### Calculated minimum optical phonon frequency, maximum zone-centre phonon frequency without LO shift and Young's modulus for crystals of space group Cmmm

This table holds calculated values of minimum optical phonon frequency, maximum zone-centre phonon frequency without LO shift and Young's modulus for 9 crystals of space group Cmmm. The calculations used PET-OMat-S and were run in UPET.

```
crystal	min. optical phonon at Γ (cm⁻¹)	max. phonon at Γ, no LO shift (cm⁻¹)	Young's modulus (GPa)
ZnAg3	30.60	180.06	62.01
NbW5	61.61	223.90	308.49
MnFe2Co3	128.91	299.80	225.38
Cr5Ni	105.23	302.33	215.41
NbAl2Ru3	132.25	328.75	268.38
FeSiGe	99.80	400.26	202.51
Hf4CN	39.55	577.06	244.91
Mn2Fe2N	75.27	642.82	195.00
NbV3O8	-84.93	802.63	253.32
```

NbW5 reaches the highest Young's modulus in the table (308.49 GPa), while ZnAg3 has the lowest (62.01 GPa). The Young's modulus and the minimum optical phonon frequency show no clear relation in this table. Averaged over the 3 crystals that contain niobium, the Young's modulus is 276.73 GPa. The remaining crystals average 190.87 GPa. The phonon table lists imaginary frequencies as negative values. Any such value shows that the structure in its present form is not stable.